# Maximum atomic spin moment and mean nearest-neighbour distance for films with (11-20) faces

The data set covers 12 films with (11-20) faces. For each crystal it gives maximum atomic spin moment and mean nearest-neighbour distance, calculated with PBE using VASP.

| crystal | crystal structure | film | max. spin moment of an atom (μB) | mean nearest-neighbour distance (Å) |
|---|---|---|---|---|
| CoAg(11-20) | WC type | 5.4 Å | 1.825 | 2.46 |
| KNdO2(11-20) | R-3m | 3.6 Å | 2.831 | 2.27 |
| Ni(11-20) | – | 8 Å, Ni at the surface | 0.771 | 2.38 |
| FeCo(11-20) | R-3m | 5.1 Å | 2.924 | 2.42 |
| Co2Pd(11-20) | CdI2 type | 5.3 Å | 1.933 | 2.42 |
| FePd(11-20) | R-3m | 8.1 Å | 3.074 | 2.56 |
| FeNi(11-20) | WC type | 5.0 Å | 2.968 | 2.43 |
| NiPt(11-20) | WC type | 8.2 Å | 0.907 | 2.51 |
| AlCo(11-20) | R-3m | 8.1 Å | 1.163 | 2.44 |
| CoIr(11-20) | R-3m | 6.7 Å | 1.808 | 2.51 |
| MgFeB4(11-20) | P6/mmm | 9.0 Å | 2.032 | 1.91 |
| Fe2TeSe(11-20) | P-6m2 | 6.0 Å | 2.459 | 2.34 |

The maximum atomic spin moment ranges from 0.771 μB for Ni(11-20) to 3.074 μB for FePd(11-20). The maximum atomic spin moments and the mean nearest-neighbour distances in this table are not clearly related. For the 5 crystals that contain iron, the maximum atomic spin moment averages 2.691 μB. For all others it averages 1.605 μB.